Table: effective electron mass and band gap for crystals that contain phosphorus

Below are 6 crystals that contain phosphorus with their effective electron mass and band gap, each calculated in VASP using MGGAC. The crystal structures come from an earlier relaxation with r2SCAN.

```
crystal          electron mass (mₑ)  band gap (eV)
Si3P4 (P-43m)                 0.411          1.026
Al5InP6 (P3m1)                0.368          2.163
Sn3P4 (P-43m)                 0.359          1.565
Al2GaPN2 (Cm)                 0.341          0.803
Al4InSb4P (I-4)               0.328          1.934
In3AsP2 (Imm2)                0.100          1.471
```

The band gap is largest for Al5InP6, at 2.163 eV, and smallest for Al2GaPN2, at 0.803 eV. In this set, band gaps do not follow effective electron masses in any clear way. Splitting the table gives a mean band gap of 1.856 eV for the 3 crystals that contain indium and 1.131 eV for the rest.